Debye temperature and mean nearest-neighbour distance of crystals of space group P-6m2

Listed below are 12 crystals of space group P-6m2 together with their Debye temperature and mean nearest-neighbour distance. These values were obtained from calculations with PET-MAD-S 1.6 performed in UPET 0.3.1. The column for the mean atomic mass was determined by the formula of each compound, not by the calculations.

| crystal | mean atomic mass (u) | elastic Debye temperature (K) | mean nearest-neighbour distance (Å) |
|---|---|---|---|
| Ti7NbS8 | 42.78 | 551.83 | 2.49 |
| NbMo2N3 | 54.47 | 688.97 | 2.19 |
| BaScGeH | 63.98 | 302.08 | 2.55 |
| TaNb2C3 | 67.13 | 512.45 | 2.13 |
| MgCdSe2 | 73.66 | 202.32 | 2.63 |
| HfNbCN | 74.35 | 464.76 | 2.15 |
| VRuGe | 74.88 | 319.57 | 2.53 |
| RuMoGe | 89.88 | 385.99 | 2.57 |
| Cs3HBr2 | 93.26 | 102.60 | 3.49 |
| Cs3Br2Cl | 99.00 | 114.05 | 3.58 |
| K2ZnCdBi2 | 112.32 | 172.47 | 3.12 |
| HfRuWC | 118.85 | 379.03 | 2.32 |

The mean nearest-neighbour distance and the Debye temperature tended to move in opposite directions: where the mean nearest-neighbour distance was larger, the Debye temperature was usually lower. This did not hold for Ti7NbS8 and HfNbCN. The mean nearest-neighbour distance of Ti7NbS8, 2.49 Å, exceeded that of HfNbCN, 2.15 Å, but the Debye temperature of Ti7NbS8 was higher, at 551.83 K against 464.76 K. The highest Debye temperature in the table was found for NbMo2N3 (688.97 K), the lowest for Cs3HBr2 (102.60 K). The 4 crystals that contain niobium had a mean Debye temperature of 554.50 K, against 247.26 K for the others.